# Calculated density, mean nearest-neighbour distance, band gap and effective hole mass of crystals of space group Cm

The table below lists the density, mean nearest-neighbour distance, band gap and effective hole mass of 6 crystals of space group Cm. All values were calculated with PBEsol in VASP.

| crystal | density (g/cm³) | mean nearest-neighbour distance (Å) | band gap (eV) | hole mass (mₑ) |
|---|---|---|---|---|
| Al5GaAs6 | 3.95 | 2.4581 | 1.32 | 0.2 |
| ZnCd2Sn3O6 | 5.84 | 2.1141 | 1.01 | 0.3 |
| ZrTi2Pb3O9 | 8.04 | 2.0154 | 2.09 | 0.5 |
| SiGeSnN4 | 6.25 | 1.9028 | 1.11 | 0.6 |
| Mn2MoGeO7 | 4.59 | 1.8237 | 0.67 | 1.6 |
| Sc2SiGeO7 | 3.82 | 1.7534 | 4.47 | 3.0 |

Looking at the effective hole mass column, the largest value is 3.0 mₑ for Sc2SiGeO7 and the smallest is 0.2 mₑ for Al5GaAs6. Ranking the crystals by mean nearest-neighbour distance gives the same sequence as ranking them by effective hole mass, only reversed, with no exceptions. The 3 crystals that contain germanium have a mean effective hole mass of 1.7 mₑ, compared with 0.3 mₑ for the others.